For 11 crystals that contain silicon, the density and maximum zone-centre phonon frequency without LO shift were calculated with SevenNet-0 using SevenNet, and the results are collected in the table below.

| crystal | structure | density (g/cm³) | max. phonon at Γ, no LO shift (cm⁻¹) |
|---|---|---|---|
| TiSiO4 | Cmc2_1 | 1.85 | 1119.6 |
| SiP2O7 | P6_3/m | 2.80 | 1209.4 |
| Si3Ge | Imm2 | 3.06 | 391.6 |
| Al3Si5N9O | Pbcm | 3.21 | 1247.6 |
| SiGe5P8 | Pm | 3.27 | 457.8 |
| SnSiO4 | I-4m2 | 5.03 | 825.0 |
| ZrCo2Si2 | I4/mmm | 6.48 | 452.3 |
| HfZn2SiO6 | P2_1/c | 7.20 | 782.4 |
| Nb2VRu3Si3 | Amm2 | 7.86 | 438.1 |
| WMoSi4 | P2 | 7.98 | 340.8 |
| Co2ReSi | Heusler | 11.75 | 238.6 |

As a general tendency, rather than a rule, the crystals with a higher density are those with a lower maximum zone-centre phonon frequency without LO shift. Compared with Si3Ge, HfZn2SiO6 has the higher density (7.20 g/cm³ against 3.06 g/cm³) and nevertheless the higher maximum zone-centre phonon frequency without LO shift (782.4 cm⁻¹ against 391.6 cm⁻¹), contrary to the tendency. Another case of this kind concerns Al3Si5N9O and TiSiO4. Of the two, Al3Si5N9O has the higher density, 3.21 g/cm³ as opposed to 1.85 g/cm³, whereas its maximum zone-centre phonon frequency without LO shift is higher: 1247.6 cm⁻¹ against 1119.6 cm⁻¹ for TiSiO4. In density, Al3Si5N9O and SiGe5P8 are almost equal, at 3.21 g/cm³ and 3.27 g/cm³. In maximum zone-centre phonon frequency without LO shift, by contrast, they differ distinctly, at 1247.6 cm⁻¹ and 457.8 cm⁻¹. Among these crystals, the maximum zone-centre phonon frequency without LO shift is highest for Al3Si5N9O (1247.6 cm⁻¹) and lowest for Co2ReSi (238.6 cm⁻¹). Averaged over the 5 crystals that contain oxygen, the maximum zone-centre phonon frequency without LO shift is 1036.8 cm⁻¹. For the others, the mean is 386.5 cm⁻¹.